Properties of crystals of space group R-3 that contain oxygen: band gap and effective electron mass

In the following table, 7 crystals of space group R-3 that contain oxygen are compared by their band gap and effective electron mass, as calculated with PBEsol in VASP 6.6.1.

```
crystal,band gap (eV),electron mass (mₑ)
La2NiHgO6,1.0,2.29
SnPb3O6,0.8,1.78
RbAlC2O6,4.6,1.40
WSeO6,1.4,1.00
Ca2LaRuO6,0.3,0.84
AlIn3O6,1.7,0.20
In6TeO12,1.2,0.17
```

Knowing the band gap of a crystal in this table gives little indication of its effective electron mass.